**Calculated maximum lasting d-shell moment, quasiparticle mass enhancement and maximum instantaneous d-shell moment of crystals of two elements**

The table below lists the maximum lasting d-shell moment, quasiparticle mass enhancement and maximum instantaneous d-shell moment of 15 crystals of two elements, calculated at the PBEsol+DMFT level with w2dynamics. Structural relaxation preceded these calculations and was done with r2SCAN. The calculations assume a paramagnet at 600 K.

```
crystal	max. lasting moment of a d shell (μB)	mass enhancement	max. instantaneous moment of a d shell (μB)
NbSe (WC type)	0.15	1.143	1.75
RuO3 (P6_322)	0.15	1.118	1.68
TiW3 (Fm-3m)	0.12	1.046	1.59
Co7Pt (Fm-3m)	1.08	2.645	1.72
Mo2P3 (P-6m2)	0.05	1.081	1.73
PdPt2 (I4/mmm)	0.09	1.042	0.77
VGe2 (P6_222)	0.30	1.301	1.91
Pd3Sn (I4/mmm)	0.02	1.030	0.68
AuPd3 (I4/mmm)	0.12	1.204	0.70
Nb3Pd (Cmmm)	0.12	1.112	1.75
Ti2Cu (I4/mmm)	0.10	1.126	1.67
AgRu (CsCl type)	0.53	1.505	1.70
NiN (zinc blende)	0.14	1.276	1.28
V4N5 (I4/m)	0.17	1.283	1.66
Nb15In (Pm-3m)	0.13	1.118	1.75
```

Of all entries, Co7Pt shows the largest quasiparticle mass enhancement, 2.645, and Pd3Sn the smallest, 1.030. Across the table, the quasiparticle mass enhancement generally follows the maximum lasting d-shell moment: where the maximum lasting d-shell moment is larger, the quasiparticle mass enhancement is usually larger too. This trend does not hold for every pair, however. Of RuO3 and AuPd3, RuO3 has the larger maximum lasting d-shell moment (0.15 μB against 0.12 μB), yet its quasiparticle mass enhancement (1.118) is smaller than that of AuPd3 (1.204).